Maximum atomic spin moment and density of states near the Fermi level across point defects in crystals that contain cobalt

The table lists the maximum atomic spin moment and density of states near the Fermi level of 20 point defects in crystals that contain cobalt, calculated with r2SCAN in the unnamed code.

| crystal | crystal structure | defect | max. spin moment of an atom (μB) | DOS within 0.4 eV of the Fermi level (states/eV per atom) |
|---|---|---|---|---|
| Nb2Co7Mo4 | R3m | 25% Fe | 2.85 | 1.00 |
| TaCo2 | cubic Laves | Sc-doped, cell of 24 atoms | 1.49 | 0.98 |
| Th2Co17 | R-3m | Th vacancy, cell of 37 atoms | 2.03 | 0.92 |
| Co3Si | P6_3/mmc | Ga-doped, cell of 24 atoms | 1.44 | 0.92 |
| TaCo4Ir | F-43m | Zn-doped, cell of 24 atoms | 1.94 | 0.91 |
| Co5Ni4 | I4/mmm | close pair of Au dopants, cell of 27 atoms | 2.00 | 0.89 |
| Co | hcp | close pair of Sb dopants, cell of 36 atoms | 1.92 | 0.83 |
| Co2NiMo2 | I4/mmm | Ga-doped, cell of 25 atoms | 1.77 | 0.79 |
| Co3Mo | P6_3/mmc | 25% W | 0.83 | 0.68 |
| Mn3Co3Pt2 | P4mm | 12.5% Au | 3.89 | 0.61 |
| TiCoSi | P-62m | As-doped, cell of 27 atoms | 0.57 | 0.60 |
| BaCo2Ge2 | I4/mmm | 25% Zn | 1.32 | 0.58 |
| Co3CuN | Pm-3m | B-doped, cell of 40 atoms | 1.68 | 0.52 |
| CoCu2Ag | P3m1 | 25% Fe | 3.17 | 0.47 |
| Al7Co2Cu2Ru4 | Cm | 25% Mo | 2.06 | 0.46 |
| Al3FeCo4 | Im-3m | Pt-doped, cell of 32 atoms | 2.86 | 0.41 |
| GaFeCo2 | Heusler | Ni-doped, cell of 32 atoms | 2.99 | 0.37 |
| FeCo2Ge | Heusler | 12.5% Ni | 3.13 | 0.34 |
| CoPtO2 | R-3m | Au-doped, cell of 28 atoms | 0.79 | 0.22 |
| TaAlCo2 | Heusler | Ir-doped, cell of 32 atoms | 1.25 | 0.20 |

The maximum atomic spin moment does not follow the density of states near the Fermi level in any clear way here. The 3 crystals that contain aluminium have a mean density of states near the Fermi level of 0.36 states/eV per atom, the others one of 0.68 states/eV per atom.